# Calculated band gaps for crystals of two elements

For 9 crystals of two elements, band gaps were computed at the PBE+rVV10L level with VASP 6.6.1, as listed below. The calculations used structures previously relaxed with rVV10. The mean atomic mass is derived from the composition alone, not from the calculations.

| crystal | structure | band gap (eV) | mean atomic mass (u) |
|---|---|---|---|
| SnTe | Pnma | 0.24 | 123.16 |
| PdSe2 | Pa-3 | 0.00 | 88.12 |
| SnS | Pnma | 0.94 | 75.38 |
| SnO | Pnma | 1.45 | 67.35 |
| GeO | Cmce | 1.75 | 44.31 |
| FeS | P4/nmm | 0.00 | 43.95 |
| CoCl2 | R-3m | 0.37 | 43.28 |
| NiO | rock salt | 0.00 | 37.35 |
| BN | P6_3/mmc | 3.53 | 12.41 |

No clear relation between band gap and mean atomic mass appears in this table.